Crystals of space group P3m1 that contain tin compared by Fermi velocity, density of states near the Fermi level, c-axis Drude plasma energy and lattice parameter a

PBEsol calculations in VASP gave the Fermi velocity, density of states near the Fermi level, c-axis Drude plasma energy and lattice parameter a listed here for 8 crystals of space group P3m1 that contain tin.

```json
[
  {"crystal": "CoCuAuSn", "mean Fermi velocity (×10⁵ m/s)": 3.4, "DOS within 0.2 eV of the Fermi level (states/eV per atom)": 0.636, "c-axis Drude plasma energy (eV)": 3.50, "a (Å)": 3.9543},
  {"crystal": "InAuPtSn", "mean Fermi velocity (×10⁵ m/s)": 8.8, "DOS within 0.2 eV of the Fermi level (states/eV per atom)": 0.424, "c-axis Drude plasma energy (eV)": 4.98, "a (Å)": 4.2290},
  {"crystal": "GaAuPdSn", "mean Fermi velocity (×10⁵ m/s)": 8.9, "DOS within 0.2 eV of the Fermi level (states/eV per atom)": 0.424, "c-axis Drude plasma energy (eV)": 6.32, "a (Å)": 3.9483},
  {"crystal": "AuPdSnBi", "mean Fermi velocity (×10⁵ m/s)": 9.1, "DOS within 0.2 eV of the Fermi level (states/eV per atom)": 0.421, "c-axis Drude plasma energy (eV)": 5.91, "a (Å)": 4.2983},
  {"crystal": "AuPdSnSb", "mean Fermi velocity (×10⁵ m/s)": 8.7, "DOS within 0.2 eV of the Fermi level (states/eV per atom)": 0.397, "c-axis Drude plasma energy (eV)": 5.53, "a (Å)": 4.2156},
  {"crystal": "AgPdSnSb", "mean Fermi velocity (×10⁵ m/s)": 8.6, "DOS within 0.2 eV of the Fermi level (states/eV per atom)": 0.393, "c-axis Drude plasma energy (eV)": 5.11, "a (Å)": 4.2198},
  {"crystal": "CuPdSnSb", "mean Fermi velocity (×10⁵ m/s)": 9.1, "DOS within 0.2 eV of the Fermi level (states/eV per atom)": 0.365, "c-axis Drude plasma energy (eV)": 6.03, "a (Å)": 4.1152},
  {"crystal": "InAgAuSn", "mean Fermi velocity (×10⁵ m/s)": 10.6, "DOS within 0.2 eV of the Fermi level (states/eV per atom)": 0.327, "c-axis Drude plasma energy (eV)": 6.02, "a (Å)": 4.2677}
]
```

At the extremes of c-axis Drude plasma energy stand GaAuPdSn with 6.32 eV and CoCuAuSn with 3.50 eV. Crystals with a higher Fermi velocity mostly have a higher c-axis Drude plasma energy as well.

InAgAuSn goes against this: its Fermi velocity is higher than that of GaAuPdSn (10.6 ×10⁵ m/s against 8.9 ×10⁵ m/s), yet its c-axis Drude plasma energy is lower (6.02 eV against 6.32 eV). Averaged over the 5 crystals that contain palladium, the c-axis Drude plasma energy is 5.78 eV, against 4.83 eV for the remainder.